VASP was used to calculate formation energy and volume per atom at the PBE level for 10 crystals of space group I4mm that contain palladium, and the table reports the values obtained.

| crystal | formation energy (eV/atom) | volume per atom (Å³) |
|---|---|---|
| Fe2Co6Ni6PdPt | −0.020 | 11.7 |
| CoNiPd | 0.033 | 12.5 |
| YAlPdO4 | −2.018 | 12.8 |
| FeCoPd | 0.016 | 13.0 |
| PrInPdO4 | −1.745 | 13.3 |
| MnCoPd | 0.054 | 13.5 |
| PdWSi | −0.002 | 14.5 |
| NiPdRuSi6 | −0.305 | 14.9 |
| LaAl3Pd | −0.717 | 20.6 |
| Ba2Pd4SbAsP2 | −0.749 | 22.9 |

The highest formation energy in the table belongs to MnCoPd (0.054 eV/atom), the lowest to YAlPdO4 (−2.018 eV/atom). Formation energy and volume per atom do not follow each other in any evident way here.

PBE usually overestimates volumes slightly, so the densities come out slightly low. Calculations of this kind do not show whether all of these crystals can be made. Some of them exist only on paper.